Crystals of three elements: densities of states near the Fermi level

We calculate the densities of states near the Fermi level of 10 crystals of three elements. We use optB88-vdW and run the calculations in Quantum ESPRESSO. The table below shows the results. The geometries are those relaxed with r2SCAN, not with the method used for the values. Mean atomic mass is a property of the formula. It is not an output of the calculations.

| crystal | structure | DOS within 0.2 eV of the Fermi level (states/eV per atom) | mean atomic mass (u) |
|---|---|---|---|
| SiGe2Pb | P3m1 | 0.139 | 95 |
| LaRhGe3 | I4mm | 0.333 | 92 |
| Zr2W3N5 | P-6m2 | 0.292 | 80 |
| TaW2Si6 | Fmmm | 0.265 | 80 |
| V2W3N5 | P-6m2 | 0.448 | 72 |
| W2MoSi6 | Fmmm | 0.076 | 70 |
| NbW2Si6 | Fmmm | 0.277 | 70 |
| TiNiGe2 | Pmn2_1 | 0.464 | 63 |
| MoSiC | I4mm | 0.633 | 45 |
| ZrTi2C3 | Immm | 0.153 | 37 |

In this table the mean atomic mass and the density of states near the Fermi level show no clear relation. The density of states near the Fermi level ranges from 0.076 states/eV per atom for W2MoSi6 to 0.633 states/eV per atom for MoSiC.